Films that contain arsenic: mean nearest-neighbour distance, electron affinity and band gap

Calculations with PBE, carried out in GPAW 26.7.0, yielded the mean nearest-neighbour distance, electron affinity and band gap of the 12 films that contain arsenic shown in the table.

```
crystal	crystal structure	film	mean nearest-neighbour distance (Å)	electron affinity (eV)	band gap (eV)
Mg2AsI(11-20)	R3m	4.4 Å	2.583	3.33	1.900
AlIn2As3(100)	I-4m2	4.3 Å	2.532	3.62	1.552
Li2Zn2AsP(11-20)	R3m	4.1 Å	2.428	2.61	1.533
AlIn2As2P(11-20)	P3m1	8.4 Å	2.514	3.95	1.222
Li3As(110)	Fm-3m	19.5 Å	2.604	2.74	1.177
GaInAs2(100)	C2	8.4 Å	2.529	4.00	0.961
AlGa2SbAs2(11-20)	P3m1	8.3 Å	2.510	3.97	0.941
Ga5Sb2As3(100)	C2	9.4 Å	2.564	3.70	0.832
GaAlAs2(100)	P-4m2	10.2 Å	2.473	4.31	0.808
As2Te3(100)	C2/m	7.0 Å	2.737	4.25	0.571
AlGa4As5(010)	Cm	6.1 Å	2.482	4.74	0.361
Al3Ga2SbAs4(11-20)	R3m	6.2 Å	2.498	4.85	0.280
```

A general tendency is observed for the band gap to fall as the electron affinity rises. The tendency is not followed by Mg2AsI(11-20) and Li2Zn2AsP(11-20). Although the electron affinity of Mg2AsI(11-20) is larger (3.33 eV against 2.61 eV), its band gap is larger than that of Li2Zn2AsP(11-20) (1.900 eV against 1.533 eV). The electron affinity ranges from 2.61 eV for Li2Zn2AsP(11-20) to 4.85 eV for Al3Ga2SbAs4(11-20).